We calculated the maximum shift of a host atom and outward shift of the neighbours of 9 point defects in crystals that contain hydrogen. The method was MACE-MPA-0, and the program was MACE. The results fill the table below.

| crystal | crystal structure | defect | max. shift of a host atom (Å) | mean outward shift of neighbours (Å) |
|---|---|---|---|---|
| CsCaH3 | R-3m | Cs vacancy, −1% biaxial strain in the (111) plane, cell of 44 atoms | 0.2 | 0.13 |
| CsHF2 | I4/mcm | Cs vacancy, cell of 31 atoms | 0.5 | 0.26 |
| LaYH2O4 | Pm | O vacancy (site 1 of 4), cell of 31 atoms | 0.2 | 0.15 |
| FeHO2 | Pnma | H vacancy, cell of 31 atoms | 0.2 | 0.12 |
| SrTiCuH6 | F-43m | Cu vacancy, cell of 35 atoms | 0.1 | 0.11 |
| MgH2 | rutile | Mg vacancy, cell of 47 atoms | 0.2 | 0.14 |
| MnHO2 | P2_1/c | H vacancy, cell of 31 atoms | 0.2 | 0.21 |
| MgH2SeO5 | C2/c | Mg-on-Se antisite, cell of 36 atoms | 0.4 | 0.25 |
| Mg3H3N | Pm-3m | H vacancy, cell of 55 atoms | 0.2 | 0.18 |

The Cs vacancy in CsHF2 has the largest outward shift of the neighbours in the table, at 0.26 Å. The Cu vacancy in SrTiCuH6 has the smallest, at 0.11 Å. Sort the crystals by outward shift of the neighbours, and the maximum shift of a host atom mostly climbs along with it.